**Calculated outward shift of the neighbours and maximum shift of a host atom of point defects in crystals that contain germanium**

For 13 point defects in crystals that contain germanium I ran PET-OMAD-S calculations in UPET. The table shows the resulting outward shift of the neighbours and maximum shift of a host atom.

\begin{tabular}{lrrrr}
\hline
crystal & crystal structure & defect & mean outward shift of neighbours (Å) & max. shift of a host atom (Å) \\
\hline
Si4Ge2SnC3 & P3m1 & Si-on-C antisite (next to 3 Si and 1 Sn), cell of 30 atoms & 0.3 & 0.307 \\
Si9Ge & I-4 & Ge-on-Si antisite (site 2 of 3), cell of 40 atoms & 0.0 & 0.037 \\
Si2Ge & P-3m1 & Ge vacancy, −1.2\% biaxial strain in the (0001) plane, cell of 53 atoms & -0.4 & 0.525 \\
W3Si4Ge2 & Fmm2 & Si vacancy (next to 2 Ge, 3 Si and 5 W), cell of 26 atoms & 0.0 & 0.159 \\
Ge2SeS & – & S-on-Se antisite, sheet, cell of 32 atoms & 0.0 & 0.095 \\
GeSe & – & Ge vacancy, sheet, cell of 35 atoms & 0.1 & 0.186 \\
Si5Ge2C & I-4 & Ge-on-Si antisite (next to 1 C), cell of 32 atoms & 0.1 & 0.059 \\
Ge3C & P3m1 & C-on-Ge antisite (next to 3 C), cell of 36 atoms & -0.5 & 0.489 \\
WSiGe & I4mm & Ge vacancy, cell of 26 atoms & 0.0 & 0.196 \\
Ru4Si3Ge & R3 & Ge-on-Si antisite, cell of 32 atoms & 0.0 & 0.060 \\
Ge3SnTe4 & Cm & Te vacancy (site 3 of 4), cell of 31 atoms & -0.7 & 3.243 \\
Si7Ge & P-43m & Ge vacancy, cell of 31 atoms & -0.4 & 0.401 \\
Si11Ge5 & Pm & Ge vacancy (site 2 of 5), cell of 31 atoms & -0.2 & 0.424 \\
\hline
\end{tabular}

I get the largest maximum shift of a host atom for the Te vacancy in Ge3SnTe4, 3.243 Å, and the smallest maximum shift of a host atom for the Ge-on-Si antisite in Si9Ge, 0.037 Å. As a rough trend, the entries with a larger outward shift of the neighbours have a smaller maximum shift of a host atom. I'd point to the Si-on-C antisite in Si4Ge2SnC3 and the Ge-on-Si antisite in Si9Ge as one exception. The outward shift of the neighbours is 0.3 Å for the Si-on-C antisite in Si4Ge2SnC3 and 0.0 Å for the Ge-on-Si antisite in Si9Ge, while the maximum shift of a host atom is 0.307 Å for the Si-on-C antisite in Si4Ge2SnC3 and 0.037 Å for the Ge-on-Si antisite in Si9Ge, so the maximum shift of a host atom of the Si-on-C antisite in Si4Ge2SnC3 is larger despite its larger outward shift of the neighbours. Taking only the 9 crystals that contain silicon, the average maximum shift of a host atom is 0.241 Å. The remaining crystals average 1.003 Å.